For 16 crystals of space group R3m, the densities of states near the Fermi level were calculated with r2SCAN, using VASP, and are listed below. The structures used here come from a prior relaxation with PBEsol. The mean atomic mass follows from the chemical formula and is not a result of the calculations.

```
crystal	mean atomic mass (u)	DOS within 0.2 eV of the Fermi level (states/eV per atom)
TlSbPBr	109.25	0.093
Al2NiAg	55.13	0.416
Cu2Ag3PdSn2	99.32	0.276
Ge3C	57.48	0.134
InB4N5	22.81	0.189
HfWSiC	100.61	0.346
Be2SeSO2	26.84	0.123
Mg2Ag2CO	48.73	0.209
In2PN	68.66	0.099
TaVCN	64.48	0.407
AuBiTe2	165.29	0.549
WMoN	97.93	0.508
In2SbN	91.35	0.310
AlAgAu5Sn	154.80	0.265
Li4In2CoPd	52.84	0.359
In2AsN	79.64	0.165
```

Within this table, knowing the mean atomic mass of a crystal does not indicate its density of states near the Fermi level. The mean atomic mass of Cu2Ag3PdSn2, 99.32 u, is close to that of WMoN, 97.93 u. Their densities of states near the Fermi level differ clearly: 0.276 states/eV per atom against 0.508 states/eV per atom.